# Calculated lattice parameter a and density for crystals of space group P4/nmm that contain selenium

The table lists lattice parameter a and density for 8 crystals of space group P4/nmm that contain selenium. All values were calculated with rev-vdW-DF2 in Quantum ESPRESSO 7.5.

| crystal | a (Å) | density (g/cm³) |
|---|---|---|
| SnSe | 5.15 | 5.9 |
| GeSnSe2 | 5.03 | 5.6 |
| Pb2SeS | 4.30 | 7.8 |
| Cd2TeSe | 4.16 | 7.0 |
| AlAuTeSe | 3.82 | 7.6 |
| Cu3Se2S | 3.72 | 5.8 |
| Fe3Se2S | 3.62 | 5.7 |
| NiSe | 3.60 | 6.7 |

There is no clear pattern between the density and the lattice parameter a in this data. No crystal here exceeds SnSe in lattice parameter a, at 5.15 Å. None falls below NiSe, at 3.60 Å.